Here we turn to 15 crystals of three elements. Their mean nearest-neighbour distance and density, as calculated with MACE-MPA-0 in MACE, are listed in the table that follows. Unlike the other columns, the mean atomic mass is not calculated but simply read off from the formula.

```
crystal            mean atomic mass (u)  mean nearest-neighbour distance (Å)  density (g/cm³)
MgWO4 (I4_1/amd)                     45                               1.8540             5.63
Nb2CN (Imm2)                         53                               2.2275             7.75
CoNiGe2 (Pmc2_1)                     66                               2.3542             8.10
Cd3SiO (Imma)                        76                               2.4264             6.73
InCd2C (Cmcm)                        88                               2.4547             6.52
Co6NiPt (P-6m2)                      76                               2.4883            10.86
Ga2CoNi (P4/mmm)                     64                               2.5071             8.75
LiAl2Ni (Heusler)                    30                               2.5394             3.94
W4Si7Ge (Amm2)                       84                               2.6093            10.14
InNiAg (P6_3/mmc)                    94                               2.7051             9.10
Ge3SnS4 (Cmmm)                       58                               2.7436             4.50
TiSnTe (P3m1)                        98                               2.7776             6.82
Ta4AsBr (P4mm)                      146                               2.8067            11.05
InAgI2 (I4/mcm)                     119                               3.0924             5.64
HgPb2Te3 (Immm)                     166                               3.1726             8.27
```

The mean nearest-neighbour distance is largest for HgPb2Te3, where it reaches 3.1726 Å, and smallest for MgWO4, where it comes to 1.8540 Å. In most cases, a crystal with a higher mean atomic mass also has a larger mean nearest-neighbour distance, though this should be read as a tendency rather than a strict rule. The tendency does not hold for InCd2C and Ge3SnS4. With a higher mean atomic mass (88 u against 58 u), InCd2C still has a smaller mean nearest-neighbour distance (2.4547 Å against 2.7436 Å).